### Data memo: lattice parameter a and elastic constant C12 of crystals of space group I-4m2

Below are calculated values of lattice parameter a and elastic constant C12 for 19 crystals of space group I-4m2. All calculations used Stillinger-Weber in LAMMPS. Whether all listed crystals can be made is not established by these calculations. Some are known only on paper.

| crystal | a (Å) | C12 (GPa) |
|---|---|---|
| Zn2CdS3 | 3.96 | 44 |
| Zn5TeS4 | 3.96 | 62 |
| Zn3TeS2 | 4.02 | 62 |
| ZnHg2S3 | 4.03 | 50 |
| ZnCd2S3 | 4.04 | 34 |
| Zn2Cd3TeS4 | 4.09 | 42 |
| Cd4HgS5 | 4.13 | 29 |
| ZnCd4TeS4 | 4.14 | 34 |
| Zn3Te2S | 4.15 | 51 |
| Cd3Hg2SeS4 | 4.15 | 31 |
| Cd7Se2S5 | 4.17 | 26 |
| Hg7Se2S5 | 4.18 | 42 |
| Hg5Se2S3 | 4.20 | 40 |
| Cd3Se2S | 4.22 | 26 |
| Zn2HgTe2Se | 4.24 | 39 |
| Cd5TeSe4 | 4.33 | 26 |
| Hg5TeSe4 | 4.35 | 33 |
| ZnCd2Te2Se | 4.38 | 28 |
| Cd2HgTe3 | 4.58 | 26 |

Crystals with a larger lattice parameter a mostly have a lower elastic constant C12. One exception is Hg5Se2S3 against Cd4HgS5: Hg5Se2S3 has the larger lattice parameter a (4.20 Å against 4.13 Å), yet its elastic constant C12 is higher (40 GPa against 29 GPa). Another deviation occurs between Hg5TeSe4 and Cd7Se2S5. The lattice parameter a is larger for Hg5TeSe4 (4.35 Å) than for Cd7Se2S5 (4.17 Å), whereas the elastic constant C12 is higher for Hg5TeSe4 (33 GPa) than for Cd7Se2S5 (26 GPa). ZnHg2S3 and ZnCd2S3 have nearly the same lattice parameter a (4.03 Å and 4.04 Å) but clearly different elastic constants C12 (50 GPa and 34 GPa). Mean elastic constant C12: 31 GPa for the 11 crystals that contain cadmium, 47 GPa for the rest.